Calculated with EAM in LAMMPS: elastic constant C13, maximum zone-centre phonon frequency without LO shift and mean nearest-neighbour distance for 9 crystals of space group P-3m1.

```
crystal   C13 (GPa)  max. phonon at Γ, no LO shift (cm⁻¹)  mean nearest-neighbour distance (Å)
FePt5           196                                 236.8                               2.6657
CoCuPd          104                                 273.6                               2.5865
CoAg             95                                 278.6                               2.5849
FePd             91                                 250.8                               2.5987
FeCoNi2          87                                 309.8                               2.5038
CoCu5            80                                 287.8                               2.5384
Co3Cu2           76                                 297.9                               2.3762
Fe8Ni3Cu         68                                 280.3                               2.5290
Fe5Pd            68                                 252.0                               2.5630
```

A larger mean nearest-neighbour distance generally goes with a higher elastic constant C13 here, though not in every case. One exception: the mean nearest-neighbour distance of Fe5Pd is larger than that of FeCoNi2, 2.5630 Å against 2.5038 Å, yet its elastic constant C13, 68 GPa, is lower than 87 GPa.